This table gives calculated values of the change in volume per atom and distance to the site's neighbours for 18 point defects in crystals that contain sulfur. The calculations used PBE+D3(BJ) as implemented in VASP 6.6.1.

```
crystal	crystal structure	defect	change in volume (%)	mean distance to neighbours (Å)
MoSeS	P-3m1	Fe-doped, cell of 36 atoms	-0.50	2.309
In4Se3S	C2/m	12.5% Pb	2.37	2.848
TiSnS4	P-3m1	25% Cl	4.44	2.793
ZrSnSe2S2	P3m1	In-doped, cell of 24 atoms	-0.43	2.684
TaTeS	P-6m2	12.5% N	-1.29	2.044
BiSbS3	Cm	Pb-doped, cell of 30 atoms	-1.16	2.761
Sb2SeSI2	P2_1/m	25% Te	-2.04	2.938
TaS2	R-3m	P-doped, cell of 24 atoms	-0.17	2.463
NbW3Te4Se2S2	Pm	25% I	-0.77	2.779
Hf5Se2S8	P-3m1	As-doped, cell of 45 atoms	-0.98	2.678
Sb4Te3S3	Cm	Bi-doped, cell of 30 atoms	-0.43	3.005
SnSeS	P2_1/m	Sb-doped, cell of 24 atoms	-0.91	2.952
Ga4TeSe2S	P3m1	Sb-doped, cell of 32 atoms	0.64	2.616
Mo2Se3S	P-6m2	5.56% I	0.97	2.754
Sb4S4I3Br	Pm	As-doped, cell of 24 atoms	0.73	2.739
WTeS	P-6m2	Bi-doped, cell of 24 atoms	-0.10	2.877
PtSn2S6	P-3m1	As-doped, cell of 36 atoms	-0.70	2.481
WMoS4	P-6m2	In-doped, +3% biaxial strain in the (0001) plane, cell of 24 atoms	-0.45	2.549
```

In this table, the change in volume per atom and the distance to the site's neighbours show no clear relation to each other. The change in volume per atom ranges from -2.04 % for Sb2SeSI2 with 25% Te to 4.44 % for TiSnS4 with 25% Cl.